### Calculated work function and density of states near the Fermi level for films that contain aluminium

The table below lists the work function and density of states near the Fermi level of 10 films that contain aluminium, which I calculated with PBE in Quantum ESPRESSO 7.5.

```json
[
  {"crystal": "Al3Ag(110)", "crystal structure": "P2/c", "film": "14.3 Å", "work function (eV)": 4.213, "DOS within 0.2 eV of the Fermi level (states/eV per atom)": 0.33},
  {"crystal": "ZnAl4Cu(100)", "crystal structure": "I422", "film": "12.4 Å", "work function (eV)": 4.323, "DOS within 0.2 eV of the Fermi level (states/eV per atom)": 0.40},
  {"crystal": "Al3Cu5Bi2(110)", "crystal structure": "–", "film": "10 Å, Bi at the surface", "work function (eV)": 3.500, "DOS within 0.2 eV of the Fermi level (states/eV per atom)": 0.45},
  {"crystal": "HfAl3(100)", "crystal structure": "I4/mmm", "film": "8.0 Å", "work function (eV)": 4.266, "DOS within 0.2 eV of the Fermi level (states/eV per atom)": 0.53},
  {"crystal": "Al2Ni(001)", "crystal structure": "Immm", "film": "12.0 Å", "work function (eV)": 4.125, "DOS within 0.2 eV of the Fermi level (states/eV per atom)": 0.53},
  {"crystal": "AlCo(110)", "crystal structure": "CsCl type", "film": "8.1 Å", "work function (eV)": 4.843, "DOS within 0.2 eV of the Fermi level (states/eV per atom)": 0.75},
  {"crystal": "AlNi2Ge(001)", "crystal structure": "–", "film": "10 Å, Ge at the surface", "work function (eV)": 4.540, "DOS within 0.2 eV of the Fermi level (states/eV per atom)": 0.76},
  {"crystal": "Ba6AlGa2As3(010)", "crystal structure": "–", "film": "8 Å, Ga at the surface", "work function (eV)": 2.922, "DOS within 0.2 eV of the Fermi level (states/eV per atom)": 0.98},
  {"crystal": "Al3Co5Pt2(110)", "crystal structure": "–", "film": "10 Å, Pt at the surface", "work function (eV)": 5.267, "DOS within 0.2 eV of the Fermi level (states/eV per atom)": 1.02},
  {"crystal": "Zr2Al(101)", "crystal structure": "I4/mcm", "film": "8.5 Å", "work function (eV)": 3.648, "DOS within 0.2 eV of the Fermi level (states/eV per atom)": 1.19}
]
```

No crystal in the table exceeds Al3Co5Pt2(110) in work function (5.267 eV), and none falls below Ba6AlGa2As3(010) (2.922 eV). Comparing work function with density of states near the Fermi level across these crystals gives no recognisable trend.